Below are the ionisation energy, band gap and electron affinity of 8 films with (100) faces. They were calculated with CP2K, using LDA. Before these calculations, the structures had been relaxed with r2SCAN.

```
crystal,crystal structure,film,ionisation energy (eV),band gap (eV),electron affinity (eV)
In3As2P(100),Imm2,6.4 Å,5.1,0.500,4.649
GaTlTe2(100),I4/mcm,4.2 Å,5.3,0.774,4.576
In3SbAsP(100),Imm2,8.7 Å,4.8,0.541,4.281
In5Sb2As3(100),I-4m2,8.9 Å,4.7,0.550,4.180
GaAlAs2(100),Pmn2_1,8.1 Å,5.2,1.095,4.141
In5Sb3P2(100),Imm2,8.9 Å,5.0,0.893,4.072
SiSn(100),Imm2,"8.4 Å, H-capped",4.6,1.155,3.416
GeSiC2(100),P-4m2,"11.0 Å, H-capped",4.6,1.941,2.617
```

As a tendency, the ionisation energy was higher for crystals with a larger electron affinity. In3SbAsP(100) and GaAlAs2(100) did not follow this tendency. In3SbAsP(100) had the larger electron affinity of the two (4.281 eV against 4.141 eV), but its ionisation energy of 4.8 eV was lower than the 5.2 eV of GaAlAs2(100).